Calculated Debye temperature and bulk modulus for crystals of three elements

For 13 crystals of three elements the table gives Debye temperature and bulk modulus. The numbers were calculated with MACE-MPA-0+D3(BJ), run in MACE. Unlike the other columns, the mean atomic mass is fixed by the formula rather than calculated.

<table>
<tr><th>crystal</th><th>structure</th><th>elastic Debye temperature (K)</th><th>mean atomic mass (u)</th><th>bulk modulus (GPa)</th></tr>
<tr><td>MgTiO3</td><td>R3c</td><td>699.27</td><td>24</td><td>162.9</td></tr>
<tr><td>Si7SnC8</td><td>Cm</td><td>898.35</td><td>26</td><td>210.7</td></tr>
<tr><td>YAl3O6</td><td>R3</td><td>738.14</td><td>27</td><td>193.0</td></tr>
<tr><td>Al3InO6</td><td>R3</td><td>742.55</td><td>29</td><td>212.0</td></tr>
<tr><td>Al3InO6</td><td>Pc</td><td>743.15</td><td>29</td><td>218.8</td></tr>
<tr><td>YAlO3</td><td>C2/m</td><td>584.52</td><td>33</td><td>164.7</td></tr>
<tr><td>Mg6SiSn2</td><td>Immm</td><td>326.81</td><td>46</td><td>54.9</td></tr>
<tr><td>Ga4AsP3</td><td>Amm2</td><td>366.87</td><td>56</td><td>83.2</td></tr>
<tr><td>NaBiO3</td><td>R3c</td><td>359.94</td><td>56</td><td>99.5</td></tr>
<tr><td>Zn2BrN</td><td>Pnma</td><td>253.56</td><td>56</td><td>55.5</td></tr>
<tr><td>CdHgS2</td><td>Cm</td><td>163.68</td><td>94</td><td>56.3</td></tr>
<tr><td>InAlSb2</td><td>P-4m2</td><td>211.64</td><td>96</td><td>51.6</td></tr>
<tr><td>CsLaTe2</td><td>R-3m</td><td>163.57</td><td>132</td><td>27.0</td></tr>
</table>

- Al3InO6 (Pc) has the highest bulk modulus in the table, 218.8 GPa, while CsLaTe2 has the lowest, 27.0 GPa.
- A higher Debye temperature usually comes with a higher bulk modulus here, with some exceptions.
- Compare Mg6SiSn2 and CdHgS2. The Debye temperature of Mg6SiSn2 is higher (326.81 K against 163.68 K), but its bulk modulus is lower (54.9 GPa against 56.3 GPa).